Below are 15 crystals of three elements with their density and formation energy. Every value comes from an r2SCAN calculation in VASP.

| crystal | density (g/cm³) | formation energy (eV/atom) |
|---|---|---|
| HfTiIr6 (Fm-3m) | 19.28 | -0.8239 |
| TaW3Si5 (Cm) | 11.14 | -0.2237 |
| W4Si5Ge3 (Cm) | 10.78 | -0.1182 |
| Pb3TeSe2 (C2/c) | 8.03 | -0.6099 |
| InCuSn (I4mm) | 7.92 | 0.1625 |
| YV6Sn6 (P6/mmm) | 7.66 | -0.2588 |
| SrPd2Ge2 (I4/mmm) | 7.42 | -0.7392 |
| Ag3SF2 (Immm) | 6.86 | -0.8593 |
| NbGeC2 (P3m1) | 5.98 | 0.2049 |
| MgSb2O6 (Cmmm) | 5.91 | -1.9546 |
| LaAl2Ge2 (P-3m1) | 5.01 | -0.5560 |
| Rb4GeO4 (P-1) | 4.17 | -1.7930 |
| SrCaSi4 (P2/c) | 3.06 | -0.3967 |
| Rb3NaH4 (C2) | 2.50 | -0.2231 |
| GeC2N4 (Pn-3m) | 1.57 | 0.1998 |

Sorting by density leaves the formation energy without a recognisable pattern. NbGeC2 and MgSb2O6 have nearly the same density, 5.98 g/cm³ and 5.91 g/cm³, but clearly different formation energies: 0.2049 eV/atom and -1.9546 eV/atom.